The following table summarises the elastic constant C12, minimum optical phonon frequency and shear modulus of 16 crystals of three elements, each calculated with PET-MAD-S 1.6 as implemented in UPET.

```
crystal	structure	C12 (GPa)	min. optical phonon at Γ (cm⁻¹)	shear modulus (GPa)
ZnSiO3	R3c	188	124.77	152.16
Pd6SiGe2	P-6	144	47.43	36.23
Lu2ScAl9	P-3m1	39	85.02	57.34
TiCu4Ru	F-43m	107	108.51	85.82
ZrHfN2	P6_3/mmc	106	85.89	158.25
In7P3N4	R3m	62	31.00	40.48
Ta4NbC5	P-6m2	91	44.40	100.06
CaHgBr3	R3c	28	-86.94	5.68
Mo4Ge3Sn	R3m	145	73.94	33.77
Zn3Ag3Au2	P4mm	80	60.24	24.46
TiNbMo2	Heusler	116	151.63	39.22
W2SiC	P-6m2	155	139.73	146.85
In2SbP	R3m	34	43.79	23.30
InAu3Sn4	P-3m1	56	14.51	11.33
BaSrF4	R-3m	47	81.29	30.84
Ca3PI3	Pm-3m	11	28.99	22.05
```

In most cases, a higher shear modulus goes together with a higher minimum optical phonon frequency. ZrHfN2 is an exception to this trend: its shear modulus is higher than that of TiNbMo2 (158.25 GPa against 39.22 GPa), yet its minimum optical phonon frequency is lower (85.89 cm⁻¹ against 151.63 cm⁻¹). The highest minimum optical phonon frequency in the table belongs to TiNbMo2, with 151.63 cm⁻¹, and the lowest minimum optical phonon frequency to CaHgBr3, with −86.94 cm⁻¹.

As is common practice, imaginary frequencies are listed here as negative numbers. Wherever such a value appears, the structure should be regarded as unstable in this form.